**Crystals that contain indium and their Young's modulus, longitudinal speed of sound and Poisson's ratio**

The Young's modulus, longitudinal speed of sound and Poisson's ratio given below for 14 crystals that contain indium were obtained from SevenNet-l3i5 calculations performed with SevenNet 0.13.0.

\begin{tabular}{lrrrr}
\hline
crystal & structure & Young's modulus (GPa) & longitudinal speed of sound (km/s) & Poisson's ratio \\
\hline
Al3In2CuO8 & Cm & 139.2 & 6.4 & 0.34 \\
Al4InP5 & R3m & 98.0 & 6.6 & 0.28 \\
MgGaInO4 & R3m & 148.3 & 6.4 & 0.33 \\
GaIn3Sb4 & P-43m & 35.5 & 3.1 & 0.33 \\
MnGaInO4 & R3m & 108.6 & 5.7 & 0.37 \\
In3Sb2P & Pmm2 & 46.1 & 3.6 & 0.32 \\
In2CdGeO6 & R3 & 139.6 & 5.6 & 0.34 \\
AlInSe3 & R32 & 49.8 & 4.1 & 0.37 \\
LuAlIn2O6 & R3 & 183.9 & 5.9 & 0.31 \\
In2CO & P-6m2 & 115.6 & 5.0 & 0.33 \\
Sc2AlInO6 & R3 & 208.3 & 7.6 & 0.30 \\
TaNb2In & P2/c & 101.6 & 4.4 & 0.38 \\
Ga5InAs6 & P31m & 71.0 & 4.2 & 0.28 \\
NaMn2InS4 & I-42m & 31.3 & 4.4 & 0.39 \\
\hline
\end{tabular}

- There is a broad tendency for the longitudinal speed of sound to increase with the Young's modulus: entries with a higher Young's modulus mostly show a higher longitudinal speed of sound.
- In2CdGeO6 and Al4InP5 depart from this trend: In2CdGeO6 has the higher Young's modulus (139.6 GPa against 98.0 GPa), yet its longitudinal speed of sound is lower (5.6 km/s against 6.6 km/s).
- Taking the 7 entries that contain oxygen separately, we obtain a mean Young's modulus of 149.1 GPa, against 61.9 GPa for the rest of the table.